### Computed Fermi velocity and mean nearest-neighbour distance for elemental crystals

For 13 elemental crystals, the Fermi velocity and mean nearest-neighbour distance were calculated with PBE+D4 using VASP 6.6.1, and the results are collected below.

```
crystal  structure  mean Fermi velocity (×10⁵ m/s)  mean nearest-neighbour distance (Å)
Sr             bcc                           2.910                                 4.07
Ca          I4/mmm                           3.153                                 3.75
Ca             fcc                           3.770                                 3.89
La          I4/mmm                           3.845                                 3.60
Cs             bcc                           5.373                                 5.25
Rb             bcc                           7.352                                 4.83
K              bcc                           8.466                                 4.51
Na             bcc                          10.734                                 3.61
Au             fcc                          13.445                                 2.90
Al             fcc                          14.843                                 2.82
S            Pm-3m                          14.882                                 2.54
In          I4/mmm                          14.910                                 3.30
S             R-3m                          14.967                                 2.54
```

A higher Fermi velocity mostly goes with a smaller mean nearest-neighbour distance, though not in every case. Compared with Ca (I4/mmm), Rb has a higher Fermi velocity (7.352 ×10⁵ m/s versus 3.153 ×10⁵ m/s) and yet a larger mean nearest-neighbour distance (4.83 Å versus 3.75 Å). The comparison of Cs with Sr also runs against the tendency. Cs has a higher Fermi velocity, 5.373 ×10⁵ m/s compared with 2.910 ×10⁵ m/s, while its mean nearest-neighbour distance, 5.25 Å, is larger than that of Sr, 4.07 Å.